Using VASP with r2SCAN, the effective hole mass, formation energy and minimum direct gap were calculated for 8 crystals that contain arsenic, and the results are gathered in the table.

\begin{tabular}{lrrr}
\hline
crystal & hole mass (mₑ) & formation energy (eV/atom) & minimum direct gap (eV) \\
\hline
Al2BAsP2 (I-4m2) & 0.30 & -0.351 & 1.131 \\
LiAsSe2 (R3m) & 0.47 & -0.541 & 1.421 \\
Li6BiAs (P4/mmm) & 0.29 & -0.681 & 1.044 \\
GaAsO3 (R3m) & 1.62 & -1.626 & 4.103 \\
Sr2Ca2As2O (Cmm2) & 0.41 & -1.892 & 1.715 \\
NaAsSe2 (R3m) & 0.68 & -0.562 & 1.506 \\
Ga3As2P (Cmc2\_1) & 0.19 & -0.466 & 1.286 \\
CaAs2C (R-3m) & 0.24 & 0.103 & 0.920 \\
\hline
\end{tabular}

In this set the minimum direct gap and the formation energy pull in opposite directions: where the minimum direct gap is larger, the formation energy is mostly lower. Still, there are departures from the trend, such as LiAsSe2 and Li6BiAs. Here LiAsSe2 has the larger minimum direct gap, at 1.421 eV against 1.044 eV, while its formation energy is higher, at −0.541 eV/atom against −0.681 eV/atom. Of all entries, CaAs2C shows the highest formation energy, 0.103 eV/atom, and Sr2Ca2As2O the lowest, −1.892 eV/atom.